Using the unnamed code with r2SCAN, we obtained the density and band gap of 6 crystals of space group Amm2, listed below. The mean atomic mass comes from the formula alone and needs no calculation.

\begin{tabular}{lrrr}
\hline
crystal & density (g/cm³) & band gap (eV) & mean atomic mass (u) \\
\hline
PbZrO3 & 7.837 & 3.12 & 69 \\
Ga3InP4 & 4.305 & 1.48 & 56 \\
GaIn3P4 & 4.588 & 0.97 & 67 \\
AlB3P4 & 2.738 & 0.74 & 23 \\
TiAl & 3.869 & 0.00 & 37 \\
WC & 15.611 & 0.00 & 98 \\
\hline
\end{tabular}

In this table, the band gap and the mean atomic mass show no clear relation.